This table gives calculated values of the longitudinal speed of sound and isotopically pure lattice thermal conductivity at 300 K for 6 crystals of space group Imm2, with every calculation done in UPET at the PET-OMat-S level.

| crystal | longitudinal speed of sound (km/s) | lattice thermal conductivity at 300 K, single isotopes (W/(m K)) |
|---|---|---|
| BeHg2S3 | 3.78 | 1.44 |
| Al2Se2S | 3.81 | 9.50 |
| Al3AsPN | 7.24 | 21.46 |
| CdHg2S3 | 3.40 | 1.28 |
| GaIn4Sb2P3 | 4.12 | 7.95 |
| Ga3Sb2P | 4.36 | 16.01 |

In most cases, the crystals with a higher longitudinal speed of sound are also the ones whose isotopically pure lattice thermal conductivity at 300 K is higher, so the two properties tend to rise together. An example that breaks the trend is GaIn4Sb2P3, whose longitudinal speed of sound of 4.12 km/s is higher than the 3.81 km/s of Al2Se2S, but whose isotopically pure lattice thermal conductivity at 300 K of 7.95 W/(m K) is lower than the 9.50 W/(m K) of Al2Se2S.